We calculated effective electron mass, band gap and effective hole mass for 12 crystals that contain cadmium with GLLB-SC, running GPAW. The values follow. The structures used here had been relaxed with r2SCAN. The mean atomic mass column follows directly from each formula.

| crystal | structure | electron mass (mₑ) | band gap (eV) | hole mass (mₑ) | mean atomic mass (u) |
|---|---|---|---|---|---|
| Cd4Bi6ICl | C2 | 0.3 | 0.6 | 0.262 | 155.49 |
| Cd6Te4SeS | P3 | 0.1 | 1.0 | 0.243 | 107.99 |
| CdP2 | I4_122 | 0.3 | 1.1 | 0.544 | 58.12 |
| ZnCd3Te3Se | Amm2 | 0.1 | 1.3 | 0.215 | 108.05 |
| ZnCdSe2 | P3m1 | 0.1 | 1.5 | 0.311 | 83.93 |
| Zn2CdTe3 | C222_1 | 0.1 | 1.7 | 0.205 | 104.33 |
| ZnCdSeS | P3m1 | 0.1 | 1.8 | 0.408 | 72.21 |
| MgZnCd2Te4 | Cm | 0.1 | 2.0 | 0.289 | 103.11 |
| BeCd2SeS2 | P3m1 | 0.2 | 2.0 | 0.414 | 62.82 |
| GaInCdSe4 | I-4 | 0.2 | 2.2 | 0.354 | 87.55 |
| Be3Cd3SeS5 | P3m1 | 0.3 | 3.0 | 0.657 | 50.29 |
| Mg3Zn3Cd2S8 | Cmm2 | 0.2 | 3.9 | 0.604 | 46.90 |

Band gap ranges from 0.6 eV for Cd4Bi6ICl to 3.9 eV for Mg3Zn3Cd2S8. Where the mean atomic mass is higher, the band gap is mostly smaller. MgZnCd2Te4 and CdP2 go against this tendency. The mean atomic mass of MgZnCd2Te4 is 103.11 u and that of CdP2 is 58.12 u, but the band gap of MgZnCd2Te4, 2.0 eV, is larger than that of CdP2, 1.1 eV. The band gap averages 2.3 eV among the 5 crystals that contain sulfur and 1.5 eV among the rest. Not all of these crystals are necessarily possible to make, which these calculations cannot show, and some exist only on paper.